## Table of zirconium-doped crystals with change in volume per atom and distance to the site's neighbours

For 10 zirconium-doped crystals I ran CHGNet 0.3.0 calculations in the chgnet package. The table gives the resulting change in volume per atom and distance to the site's neighbours.

\begin{tabular}{lrrrr}
\hline
crystal & crystal structure & defect & change in volume (\%) & mean distance to neighbours (Å) \\
\hline
LuS & rock salt & Zr-doped, cell of 32 atoms & -0.333 & 2.671 \\
LiTaO3 & R3c & Zr-doped, cell of 40 atoms & 1.412 & 2.108 \\
NaTiO2 & R3m & Zr-doped, cell of 28 atoms & 2.834 & 2.150 \\
Y2Si2O7 & P2\_1/m & Zr-doped, cell of 44 atoms & -1.022 & 2.259 \\
YTaO4 & C2/c & Zr-doped, cell of 24 atoms & -2.582 & 2.280 \\
Co & fcc & Zr-doped, cell of 27 atoms & 3.322 & 2.581 \\
Li5TiAs2N & P4/mmm & Zr-doped, cell of 36 atoms & 4.128 & 2.189 \\
Li2TaNbO6 & R3 & Zr-doped, cell of 40 atoms & 1.398 & 2.113 \\
Ti5Ge3O & P6\_3/mcm & Zr-doped, cell of 36 atoms & 1.506 & 2.729 \\
Ti5Sn3 & P6\_3/mcm & Zr-doped, cell of 32 atoms & 1.282 & 3.263 \\
\hline
\end{tabular}

There is no obvious link between the change in volume per atom and the distance to the site's neighbours in these data. The distance to the site's neighbours ranges from 2.108 Å for Zr-doped LiTaO3 to 3.263 Å for Zr-doped Ti5Sn3. Averaged over the 3 crystals that contain lithium, the distance to the site's neighbours is 2.137 Å. For the others it is 2.562 Å.